Using r2SCAN as implemented in VASP 6.6.1, the work function and density of states near the Fermi level were computed for 10 films that contain zirconium. The table summarizes these values. Before these calculations, the structures had been relaxed with PBEsol.

| crystal | crystal structure | film | work function (eV) | DOS within 0.2 eV of the Fermi level (states/eV per atom) |
|---|---|---|---|---|
| Zr3Al(0001) | – | 10 Å, Zr at the surface | 4.07 | 1.4 |
| ZrHfAu(001) | – | 12 Å, Zr at the surface | 4.06 | 1.1 |
| ZrAs(11-20) | P6_3/mmc | 9.5 Å | 3.89 | 0.5 |
| Zr4CuAg(100) | C2/m | 17.1 Å | 3.80 | 1.0 |
| ZrRuP(10-10) | P-62m | 5.6 Å | 3.61 | 0.7 |
| ZrSi(100) | Pnma | 3.5 Å | 2.91 | 0.7 |
| Zr3Hf3SiC2N3(010) | Cm | 15.0 Å | 2.88 | 0.3 |
| Zr4CN3(010) | C2/m | 8.1 Å | 2.66 | 0.4 |
| ZrTiN2(010) | Pmmn | 4.4 Å | 2.56 | 0.5 |
| ZrHfNbN3(110) | I4mm | 6.7 Å | 2.32 | 0.4 |

In this set, Zr3Al(0001) stands at the top in density of states near the Fermi level, with 1.4 states/eV per atom, and Zr3Hf3SiC2N3(010) at the bottom, with 0.3 states/eV per atom. The work function and the density of states near the Fermi level tend to rise together: most crystals with a larger work function also have a higher density of states near the Fermi level. Not every pair follows this rule. With 3.89 eV against 3.61 eV, ZrAs(11-20) has a larger work function than ZrRuP(10-10), but its density of states near the Fermi level is lower: 0.5 states/eV per atom compared with 0.7 states/eV per atom. The same kind of departure appears when Zr3Hf3SiC2N3(010) is compared with ZrTiN2(010). At 2.88 eV, the work function of Zr3Hf3SiC2N3(010) is larger than that of ZrTiN2(010), which is 2.56 eV, but the density of states near the Fermi level of Zr3Hf3SiC2N3(010), at 0.3 states/eV per atom, is lower than the value of 0.5 states/eV per atom for ZrTiN2(010). Averaged over the 4 crystals that contain nitrogen, the density of states near the Fermi level is 0.4 states/eV per atom. For the remaining crystals the mean is 0.9 states/eV per atom.